# Density and volume per atom of crystals that contain niobium

For 11 crystals that contain niobium we computed the density and volume per atom with LDA in VASP 6.6.1, and the results are collected in the table.

\begin{tabular}{lrrr}
\hline
crystal & structure & density (g/cm³) & volume per atom (Å³) \\
\hline
Ta3NbPt2 & Pmc2\_1 & 17.0 & 16.732 \\
NbWB2 & Amm2 & 11.7 & 10.552 \\
TaNbN2 & P3m1 & 9.9 & 12.649 \\
Lu2ScNb & Pmm2 & 9.1 & 22.361 \\
Hf2NbWO8 & Cmmm & 9.0 & 11.719 \\
Nb6CN2 & P312 & 8.3 & 13.348 \\
TiNbGa2 & Pmmm & 7.7 & 15.119 \\
La2TiNbO7 & Ama2 & 6.2 & 12.841 \\
SrNbSeO2 & P4/mmm & 5.8 & 16.724 \\
TiNbSi4 & C2/m & 5.0 & 14.099 \\
Li2NbVO6 & R-3 & 4.4 & 9.533 \\
\hline
\end{tabular}

In this table the volume per atom and the density show no clear relation to each other. A useful rule: divide the mean atomic mass by the volume per atom to get the density. With u and Å³ as units, multiply by 1.6605 to obtain g/cm³. With nearly equal volume per atom (16.732 Å³ and 16.724 Å³), Ta3NbPt2 and SrNbSeO2 still end up with quite different values of the density, 17.0 g/cm³ and 5.8 g/cm³. The 4 crystals that contain oxygen have a mean density of 6.3 g/cm³, the others one of 9.8 g/cm³.